The volume per atom and density of 10 crystals that contain platinum were calculated with PBE+D3(BJ) by means of VASP. The values are reported in the table below. The column of mean atomic masses is derived from the formulae and does not depend on the calculations.

| crystal | volume per atom (Å³) | density (g/cm³) | mean atomic mass (u) |
|---|---|---|---|
| PtMoTe2S2 (P-6m2) | 20.84 | 8.1 | 101.73 |
| ZrPtAs2Cl2 (P2/m) | 21.29 | 6.6 | 84.51 |
| NiPtS2 (R3m) | 15.77 | 8.4 | 79.47 |
| TiPt2Te5Se (P3m1) | 24.28 | 8.8 | 128.33 |
| TiPtS4 (P3m1) | 18.80 | 5.5 | 61.86 |
| Pt2Se3S (P3m1) | 19.09 | 9.6 | 109.86 |
| ZrHfPtSe6 (P3m1) | 22.96 | 7.5 | 104.29 |
| NbPtTe4 (C2/m) | 25.76 | 8.6 | 133.06 |
| TaPtTe4 (C2/m) | 26.10 | 9.4 | 147.74 |
| PtSeS (C2/m) | 18.80 | 9.0 | 102.04 |

The volume per atom ranges from 15.77 Å³ for NiPtS2 to 26.10 Å³ for TaPtTe4. The volume per atom and the mean atomic mass are broadly related in the same sense, a larger volume per atom usually going with a higher mean atomic mass. The tendency does not hold for ZrPtAs2Cl2 and Pt2Se3S. Here ZrPtAs2Cl2 has the larger volume per atom (21.29 Å³, against 19.09 Å³ for Pt2Se3S), but its mean atomic mass, 84.51 u, is lower than the 109.86 u found for Pt2Se3S.